## Table of maximum atomic spin moment, density of states near the Fermi level and degree of spin polarisation near the Fermi level for crystals that contain manganese

The table lists the maximum atomic spin moment, density of states near the Fermi level and degree of spin polarisation near the Fermi level of 10 crystals that contain manganese, all calculated with PBE in VASP. All crystals were taken in structures that had already been relaxed with PBEsol.

```json
[
  {"crystal": "Mn3ZnO4", "structure": "R-3m", "max. spin moment of an atom (μB)": 4.3, "DOS within 0.2 eV of the Fermi level (states/eV per atom)": 0.42, "degree of spin polarisation (%)": 56.72},
  {"crystal": "Mn2Ni5Pt", "structure": "P4/mmm", "max. spin moment of an atom (μB)": 3.2, "DOS within 0.2 eV of the Fermi level (states/eV per atom)": 0.94, "degree of spin polarisation (%)": 5.97},
  {"crystal": "Mn2GaCo4Sn", "structure": "R-3m", "max. spin moment of an atom (μB)": 2.9, "DOS within 0.2 eV of the Fermi level (states/eV per atom)": 0.44, "degree of spin polarisation (%)": 75.74},
  {"crystal": "Mn3NiN", "structure": "Pm-3m", "max. spin moment of an atom (μB)": 2.2, "DOS within 0.2 eV of the Fermi level (states/eV per atom)": 0.99, "degree of spin polarisation (%)": 0.68},
  {"crystal": "MnFe3Co2Pt2", "structure": "Pmmm", "max. spin moment of an atom (μB)": 3.0, "DOS within 0.2 eV of the Fermi level (states/eV per atom)": 0.97, "degree of spin polarisation (%)": 15.97},
  {"crystal": "MnFe3B4", "structure": "Pm", "max. spin moment of an atom (μB)": 1.7, "DOS within 0.2 eV of the Fermi level (states/eV per atom)": 0.60, "degree of spin polarisation (%)": 67.96},
  {"crystal": "CaMnBi2", "structure": "P4/nmm", "max. spin moment of an atom (μB)": 3.5, "DOS within 0.2 eV of the Fermi level (states/eV per atom)": 0.62, "degree of spin polarisation (%)": 8.82},
  {"crystal": "MnCo2", "structure": "I4/mcm", "max. spin moment of an atom (μB)": 1.2, "DOS within 0.2 eV of the Fermi level (states/eV per atom)": 1.04, "degree of spin polarisation (%)": 5.90},
  {"crystal": "MnCoNiPd", "structure": "Pmm2", "max. spin moment of an atom (μB)": 3.4, "DOS within 0.2 eV of the Fermi level (states/eV per atom)": 0.80, "degree of spin polarisation (%)": 45.15},
  {"crystal": "Mn2SiGe", "structure": "P2_1", "max. spin moment of an atom (μB)": 1.1, "DOS within 0.2 eV of the Fermi level (states/eV per atom)": 0.66, "degree of spin polarisation (%)": 47.21}
]
```

- In most cases, a higher degree of spin polarisation near the Fermi level went with a lower density of states near the Fermi level.
- One counterexample was MnCoNiPd, whose degree of spin polarisation near the Fermi level of 45.15 % was higher than that of CaMnBi2, at 8.82 %. Its density of states near the Fermi level, 0.80 states/eV per atom, was nevertheless higher than the 0.62 states/eV per atom found for CaMnBi2.
- No crystal in the table had a density of states near the Fermi level above that of MnCo2, which was 1.04 states/eV per atom, or below that of Mn3ZnO4, which was 0.42 states/eV per atom.